# Table of lattice parameter a, density and formation energy for crystals of space group I-42m that contain arsenic

This exercise uses calculated data for 8 crystals of space group I-42m that contain arsenic. The table gives lattice parameter a, density and formation energy, obtained with PET-OMat-S+D3(BJ) in UPET. The mean atomic masses require no calculation. They are taken from the formulas.

| crystal | a (Å) | mean atomic mass (u) | density (g/cm³) | formation energy (eV/atom) |
|---|---|---|---|---|
| Ga2CdPbAs4 | 5.8999 | 94.84 | 6.006 | -0.0651 |
| Ga2CdSnAs4 | 5.8892 | 83.78 | 5.443 | -0.1544 |
| Ga4Sb2AsP | 5.8510 | 78.54 | 5.205 | -0.1714 |
| Ga2CdGeAs4 | 5.8243 | 78.02 | 5.370 | -0.1427 |
| Ga2CdSiAs4 | 5.7888 | 72.45 | 5.136 | -0.1657 |
| Al3InAs4 | 5.7733 | 61.93 | 4.278 | -0.3456 |
| Al4Sb2AsP | 5.8466 | 57.17 | 3.785 | -0.2314 |
| B4Sb2AsP | 4.9299 | 49.08 | 5.432 | 0.1562 |

There is a general trend between the mean atomic mass and the lattice parameter a. It is not strict, but a higher mean atomic mass mostly means a larger lattice parameter a. An exception to the trend: Ga2CdSiAs4 has a higher mean atomic mass than Al4Sb2AsP (72.45 u against 57.17 u), but a smaller lattice parameter a (5.7888 Å against 5.8466 Å). The lattice parameter a ranges from 4.9299 Å for B4Sb2AsP to 5.8999 Å for Ga2CdPbAs4. So Ga2CdPbAs4 has the largest value, and B4Sb2AsP has the smallest.